## Crystals that contain cobalt compared by formation energy, net spin moment per atom and degree of spin polarisation near the Fermi level

For 12 crystals that contain cobalt we tabulate the formation energy, net spin moment per atom and degree of spin polarisation near the Fermi level. These are computed results, obtained with PBEsol using GPAW. Unlike the other columns, the mean atomic mass is fixed by the formula and was not computed.

| crystal | mean atomic mass (u) | formation energy (eV/atom) | net moment per atom (μB) | degree of spin polarisation (%) |
|---|---|---|---|---|
| LaCo2P2 (I4/mmm) | 64 | -1.071 | 0.166 | 46.3 |
| Zr3Co3SiGe2 (P-6) | 69 | -0.781 | 0.056 | 1.8 |
| Hf3Co3SiGe2 (P-62m) | 98 | -0.759 | 0.059 | 11.5 |
| Ti3Co3SiGe2 (P-62m) | 55 | -0.744 | 0.037 | 3.5 |
| Nb3Co3SiGe2 (P-62m) | 70 | -0.556 | 0.162 | 9.7 |
| Y2MnCoPb2 (P-4m2) | 118 | -0.207 | 0.710 | 31.3 |
| TiCo (P4/nmm) | 53 | -0.163 | 0.505 | 17.6 |
| Co3InN (Pm-3m) | 61 | -0.130 | 0.525 | 25.3 |
| AlCoCu (P3m1) | 50 | -0.017 | 0.342 | 52.5 |
| CoRhRu (P3m1) | 88 | 0.117 | 0.463 | 14.5 |
| NbCo2 (CdI2 type) | 70 | 0.237 | 0.889 | 48.9 |
| NbMnTlCo (F-43m) | 103 | 0.265 | 0.589 | 18.2 |

The degree of spin polarisation near the Fermi level ranges from 1.8 % for Zr3Co3SiGe2 up to 52.5 % for AlCoCu. There is a tendency, rather than a strict rule, for a larger net spin moment per atom to accompany a higher degree of spin polarisation near the Fermi level. One case running against this is NbMnTlCo, whose net spin moment per atom (0.589 μB) exceeds that of AlCoCu (0.342 μB) while its degree of spin polarisation near the Fermi level (18.2 %) is lower than that of AlCoCu (52.5 %).